Table of orbital moment of the most magnetic element, net spin moment per atom and mean nearest-neighbour distance for crystals that contain manganese

The orbital moment of the most magnetic element, net spin moment per atom and mean nearest-neighbour distance of 6 crystals that contain manganese were calculated with WC. The program was GPAW. The results are in the table.

| crystal | structure | orbital moment of the most magnetic element (μB) | net moment per atom (μB) | mean nearest-neighbour distance (Å) |
|---|---|---|---|---|
| Mn3Ge | Cu3Au type | 0.0229 | 1.2 | 2.55 |
| RbMnBi | P4/nmm | 0.0804 | 1.5 | 3.11 |
| MnCo2Ge | Heusler | 0.0278 | 1.3 | 2.46 |
| RbMnSb | P4/nmm | 0.0560 | 1.4 | 3.01 |
| MnAlCo2 | Heusler | 0.0252 | 1.0 | 2.44 |
| Mn2AlCo4Ge | P4/mmm | 0.0259 | 1.1 | 2.45 |

Sort the crystals by mean nearest-neighbour distance. The net spin moment per atom then mostly grows as well. So a larger mean nearest-neighbour distance tends to mean a larger net spin moment per atom. Not every pair follows the trend. Take Mn3Ge and MnCo2Ge, with a mean nearest-neighbour distance of 2.55 Å and 2.46 Å. The net spin moment per atom values are 1.2 μB and 1.3 μB. So the net spin moment per atom of Mn3Ge is smaller, against the trend.